**Band gaps of crystals with the zinc-blende structure, computed values**

Listed here are 6 crystals with the zinc-blende structure together with their band gaps, which were computed with revPBE using PySCF. The geometries were taken from an earlier relaxation with PBE. The mean atomic mass is fixed by the formula of each crystal and is therefore not a calculated quantity.

| crystal | mean atomic mass (u) | band gap (eV) |
|---|---|---|
| AlAs | 51 | 1.8 |
| GaN | 42 | 1.6 |
| AlSb | 74 | 1.3 |
| InAs | 95 | 0.0 |
| InSb | 118 | 0.0 |
| ErS | 100 | 0.0 |

In general, a larger band gap goes along with a lower mean atomic mass in this set. This is not without exceptions. AlAs, whose band gap of 1.8 eV is larger than that of GaN (1.6 eV), has a mean atomic mass of 51 u, which is higher than the 42 u of GaN.